**Computed values of distance to the site's neighbours and change in volume per atom, point defects in crystals that contain hafnium**

Here you find 16 point defects in crystals that contain hafnium, each with its distance to the site's neighbours and change in volume per atom. These numbers come from r2SCAN+D3(BJ) calculations run in VASP.

```
crystal      crystal structure                      defect  mean distance to neighbours (Å)  change in volume (%)
ZrHf3Se8                  P2/m   P-doped, cell of 24 atoms                            2.525                  -1.9
ZrHfTeSe3                   Pm  Nb-doped, cell of 24 atoms                            2.654                  -2.3
HfSn4Se10                P-3m1                      25% Bi                            2.839                   1.4
HfNbS4                   P-3m1                    6.25% Bi                            2.960                   3.2
Hf2Sn2Se5S3                 Pm  Cl-doped, cell of 24 atoms                            2.742                   0.1
HfTiTe2Se2                P3m1  Nb-doped, cell of 24 atoms                            2.714                  -0.3
ZrHfSe2S2                P-3m1  As-doped, cell of 24 atoms                            2.660                  -0.7
HfPtSe4                  P-3m1  Sn-doped, cell of 24 atoms                            2.679                   2.7
ZrHf4Se10                P-3m1                    3.33% Sb                            2.876                  -0.1
HfTi4Se7S3                P3m1                     16.7% P                            2.463                  -0.7
ZrHfTe2Se2               P-3m1  In-doped, cell of 24 atoms                            2.941                   1.6
Hf2SeS3                   P3m1  Cl-doped, cell of 24 atoms                            2.657                  -0.3
Zr2HfS6                  P-3m1  Bi-doped, cell of 36 atoms                            2.677                   1.6
HfS3                    P2_1/m   I-doped, cell of 32 atoms                            2.880                   1.3
HfPtTeSe3                   Pm                     16.7% I                            2.847                   4.9
HfSe2                CdI2 type                      25% Ga                            2.618                  -3.1
```

In most cases, the crystal with the larger distance to the site's neighbours also has the larger change in volume per atom. ZrHf4Se10 with 3.33% Sb and Sn-doped HfPtSe4 go against this tendency. With a distance to the site's neighbours of 2.876 Å, ZrHf4Se10 with 3.33% Sb is above Sn-doped HfPtSe4 (2.679 Å), while the change in volume per atom of ZrHf4Se10 with 3.33% Sb, -0.1 %, is smaller than that of Sn-doped HfPtSe4, 2.7 %. The largest distance to the site's neighbours in the table belongs to HfNbS4 with 6.25% Bi, with 2.960 Å, and the smallest to HfTi4Se7S3 with 16.7% P, with 2.463 Å.